For this exercise we calculated the density of states near the Fermi level and degree of spin polarisation near the Fermi level of 6 crystals of space group I4/m with optB88-vdW, using SIESTA, and collected the results in the table. Each crystal structure was first relaxed with PBE, and the calculations started from these geometries. No calculation is behind the mean atomic mass. The formula of each crystal determines it.

\begin{tabular}{lrrr}
\hline
crystal & DOS within 0.2 eV of the Fermi level (states/eV per atom) & mean atomic mass (u) & degree of spin polarisation (\%) \\
\hline
Sr2PdIrO6 & 0.654 & 57 & 10 \\
Sr2CoIrO6 & 0.565 & 52 & 39 \\
Sr2TiRuO6 & 0.331 & 42 & 44 \\
Sr2NbRuO6 & 0.364 & 47 & 73 \\
ZrRuPb2O6 & 0.306 & 70 & 89 \\
Sr2ZrRuO6 & 0.277 & 46 & 95 \\
\hline
\end{tabular}

No crystal in the table exceeds Sr2ZrRuO6 in degree of spin polarisation near the Fermi level (95 %), and none falls below Sr2PdIrO6 (10 %). Crystals with a higher degree of spin polarisation near the Fermi level mostly have a lower density of states near the Fermi level, although this is a tendency rather than a strict rule. The tendency does not hold for Sr2NbRuO6 and Sr2TiRuO6. The degree of spin polarisation near the Fermi level of Sr2NbRuO6 is higher, 73 % against 44 %, but its density of states near the Fermi level, 0.364 states/eV per atom, is higher than that of Sr2TiRuO6, 0.331 states/eV per atom.

Keep in mind that these calculations say nothing about whether every one of these crystals can actually be made. Some are known only from calculations.